Maximum zone-centre phonon frequency without LO shift and elastic constant C13 in crystals of space group P6_3mc

Here we compare 12 crystals of space group P6_3mc. We calculate their maximum zone-centre phonon frequency without LO shift and elastic constant C13 with PBEsol, using GPAW.

\begin{tabular}{lrr}
\hline
crystal & max. phonon at Γ, no LO shift (cm⁻¹) & C13 (GPa) \\
\hline
MoSiC2 & 778.3 & 125.1 \\
CaAlPO & 779.6 & 49.5 \\
ZnBeS2 & 619.8 & 46.4 \\
CaAlAsO & 771.4 & 41.2 \\
ZnHgSe2 & 227.1 & 40.3 \\
CaAlSbO & 756.0 & 29.8 \\
CaAlBiO & 749.3 & 25.5 \\
Li6ZnS4 & 462.6 & 21.2 \\
LiTlGe & 213.3 & 19.5 \\
LiMgSb & 272.4 & 16.3 \\
CsSnAs & 204.4 & 16.1 \\
KSnP & 311.4 & 16.1 \\
\hline
\end{tabular}

We follow one element down its group in CaAlPO 49.5 GPa, CaAlAsO 41.2 GPa, CaAlSbO 29.8 GPa, CaAlBiO 25.5 GPa. The elastic constant C13 falls at every step. Crystals with a higher maximum zone-centre phonon frequency without LO shift mostly have a higher elastic constant C13 as well. The tendency fails for Li6ZnS4 against ZnHgSe2: the maximum zone-centre phonon frequency without LO shift of Li6ZnS4 is higher (462.6 cm⁻¹ versus 227.1 cm⁻¹), and still its elastic constant C13 is lower (21.2 GPa versus 40.3 GPa). MoSiC2 and CaAlPO have nearly the same maximum zone-centre phonon frequency without LO shift, 778.3 cm⁻¹ and 779.6 cm⁻¹, yet their elastic constant C13 differs clearly: 125.1 GPa against 49.5 GPa.

These calculations do not show which of the crystals can actually be made, and some are known only on paper.